## Table of volume per atom and density for crystals of space group Pmm2

Here are volume per atom and density for 13 crystals of space group Pmm2. The calculations used PET-OMAD-S and were carried out in UPET 0.3.1. The mean atomic mass is not a result of the calculations. It follows from the formula.

| crystal | volume per atom (Å³) | density (g/cm³) | mean atomic mass (u) |
|---|---|---|---|
| Hf3NbO8 | 10.68 | 9.8 | 63.03 |
| Pt2Ir2WMo3 | 14.74 | 17.5 | 155.79 |
| HfNb2MoAs4 | 17.24 | 9.2 | 94.99 |
| HfSiSnC | 17.91 | 7.8 | 84.32 |
| Si11C | 18.06 | 2.5 | 26.75 |
| PdPtS2 | 18.34 | 8.3 | 91.41 |
| MgHf2Nb | 20.20 | 9.7 | 118.55 |
| Al2In2SbAs2N | 22.55 | 5.2 | 71.15 |
| GaSb3As3P | 23.54 | 6.1 | 86.34 |
| Al2In4As3P3 | 24.92 | 4.6 | 69.24 |
| AlGa2InSbAs3 | 25.36 | 5.1 | 78.47 |
| MgCdTeS | 28.29 | 4.3 | 74.09 |
| Al2GaInSb4 | 30.22 | 5.0 | 90.69 |

- The density ranges from 2.5 g/cm³ for Si11C to 17.5 g/cm³ for Pt2Ir2WMo3.
- Where the density is higher, the volume per atom is usually smaller.
- GaSb3As3P and Si11C run against this tendency. The density of GaSb3As3P is higher, at 6.1 g/cm³ against 2.5 g/cm³. Yet its volume per atom is larger, at 23.54 Å³ against 18.06 Å³.
- Of the two, GaSb3As3P has the larger volume per atom. It is still the denser crystal. Its atoms are heavier on average, at 86.34 u against 26.75 u for Si11C. Density is mean atomic mass divided by volume per atom, so this explains the difference.
- For the 4 crystals that contain indium, the density averages 5.0 g/cm³. For all others it averages 8.4 g/cm³.
- Hf3NbO8 and MgHf2Nb share almost the same density: 9.8 g/cm³ against 9.7 g/cm³. Their volume per atom differs clearly: 10.68 Å³ against 20.20 Å³.